# Computed formation energy, density and density of states near the Fermi level of crystals that contain aluminium

Here are the formation energy, density and density of states near the Fermi level for 8 crystals that contain aluminium. All values were calculated with PBE, using VASP.

| crystal | formation energy (eV/atom) | density (g/cm³) | DOS within 0.2 eV of the Fermi level (states/eV per atom) |
|---|---|---|---|
| AlRhRu (I4mm) | -0.40 | 9.266 | 1.38 |
| AlMo6Si (Pm-3) | -0.28 | 8.693 | 0.51 |
| Mn3AlN (Pm-3m) | -0.39 | 6.389 | 0.67 |
| AlIn2Sb3 (P-3m1) | 0.03 | 6.295 | 0.62 |
| Al4RuMo (Cmmm) | -0.35 | 5.720 | 0.92 |
| Al2Cu (antifluorite) | -0.18 | 4.029 | 0.29 |
| Al5In (C2/m) | 0.11 | 3.760 | 0.41 |
| TiAl2 (I4/mmm) | -0.25 | 3.465 | 0.53 |

Crystals with a higher formation energy mostly have a lower density of states near the Fermi level. This does not hold for AlIn2Sb3 and AlMo6Si. Although AlIn2Sb3 has a higher formation energy, 0.03 eV/atom against -0.28 eV/atom, its density of states near the Fermi level of 0.62 states/eV per atom is higher than the 0.51 states/eV per atom of AlMo6Si. The lowest formation energy belongs to AlRhRu, at -0.40 eV/atom. The highest belongs to Al5In, at 0.11 eV/atom. The densities here are probably a little too low, since PBE usually gives volumes slightly larger than measured.